# Crystals of space group P4mm: elastic constant C44, Young's modulus, minimum optical phonon frequency and mean nearest-neighbour distance

Calculations with PBEsol, performed in the unnamed code, yield the elastic constant C44, Young's modulus, minimum optical phonon frequency and mean nearest-neighbour distance of the 11 crystals of space group P4mm listed below.

```
crystal      C44 (GPa)  Young's modulus (GPa)  min. optical phonon at Γ (cm⁻¹)  mean nearest-neighbour distance (Å)
Sr2Li2SeSF2         36                   80.7                               89                               2.4601
HfTiPb2O6           31                  130.9                               40                               2.0393
TiTaV2Ge2           69                  132.0                               95                               2.5587
HfTaV2Ge2           81                  172.4                               81                               2.5900
ZrTaV2Ge2           85                  177.6                               94                               2.5957
NbAlPtRu           121                  237.4                              101                               2.6114
Al3CoNiRh          131                  244.8                              137                               2.4858
TaCuRhRu           108                  262.6                              115                               2.6114
PtRhMo2            105                  276.0                               80                               2.6804
Nb2Si2CN           132                  340.6                              146                               2.0530
ZrTiNb2N4          107                  418.4                               99                               2.1547
```

With respect to the Young's modulus, the extremes are ZrTiNb2N4 at 418.4 GPa and Sr2Li2SeSF2 at 80.7 GPa. Crystals with a higher elastic constant C44 tend to have a higher Young's modulus as well. The tendency does not hold for NbAlPtRu and PtRhMo2. With an elastic constant C44 of 121 GPa, NbAlPtRu exceeds PtRhMo2 (105 GPa), but the Young's modulus of NbAlPtRu, 237.4 GPa, is lower than that of PtRhMo2, 276.0 GPa. The series TiTaV2Ge2 132.0 GPa, ZrTaV2Ge2 177.6 GPa, HfTaV2Ge2 172.4 GPa differs in one element only, taken from successive periods of the same group. The Young's modulus is not monotonic along it. For PtRhMo2 and ZrTiNb2N4, nearly equal values of elastic constant C44 (105 GPa, 107 GPa) are accompanied by clearly different values of Young's modulus (276.0 GPa, 418.4 GPa). Of the crystals listed, 3 contain niobium. Their mean Young's modulus is 332.1 GPa, while that of the others is 184.6 GPa.